Consider the 17 point defects in crystals that contain sulfur in the table below, whose change in volume per atom, maximum gap near the Fermi level and distance to the site's neighbours have been obtained from PBE+D3(BJ) calculations run in VASP 6.6.1.

```
crystal    crystal structure                                                               defect  change in volume (%)  max. gap near the Fermi level (eV)  mean distance to neighbours (Å)
In4Se3S                 P3m1                                            I-doped, cell of 32 atoms                   2.6                                0.38                           2.9782
La4Se3S3              Pmc2_1                                                             8.33% Cl                  −0.1                                0.53                           3.0181
BiSCl                   Pnma                                           Pb-doped, cell of 24 atoms                  −0.6                                1.77                           2.8691
SnS2                  P6_3mc                                           Se-doped, cell of 24 atoms                   1.0                                0.99                           2.6891
HfSeS                   P3m1                                            N-doped, cell of 27 atoms                  −1.7                                0.56                           2.0440
W2SeS3                Pmn2_1                                           As-doped, cell of 24 atoms                  −0.9                                0.69                           2.5444
W3Se2S4                 P3m1                                           Cl-doped, cell of 36 atoms                   0.0                                0.57                           2.5264
GaInS2                   R3m                                           Sn-doped, cell of 28 atoms                   2.8                                0.47                           2.7000
MoS2                P6_3/mmc  W-doped, +2.4% biaxial strain in the (0001) plane, cell of 24 atoms                   0.1                                0.60                           2.4156
Al4TeSeS2               P3m1                                           Zn-doped, cell of 32 atoms                  −1.4                                0.71                           2.6196
SbSBr                   Pnma                                                               25% Pb                   1.7                                1.60                           2.9467
Pd3P2S8                P-3m1                                                             11.1% In                   0.9                                0.95                           2.7641
SiS2                    Ibam                                           Sb-doped, cell of 36 atoms                   1.8                                1.04                           2.5657
PtSnS4                  P2/m                                           Cl-doped, cell of 24 atoms                   0.7                                0.53                           2.7332
MoSeS                  P-3m1                                           Te-doped, cell of 24 atoms                   2.8                                0.66                           2.6958
W3MoSe6S2               P3m1                                                             5.56% Sb                   0.6                                0.33                           2.7594
HfS2               CdI2 type                                           Br-doped, cell of 27 atoms                   0.9                                1.02                           2.7777
```

Sorting the crystals by change in volume per atom leaves the maximum gap near the Fermi level scattered, so within this table the two are not clearly related. If we split the table, the 8 crystals that contain selenium come to a mean maximum gap near the Fermi level of 0.55 eV, and the remaining ones to 1.00 eV. The maximum gap near the Fermi level is largest for Pb-doped BiSCl, at 1.77 eV, and smallest for W3MoSe6S2 with 5.56% Sb, at 0.33 eV.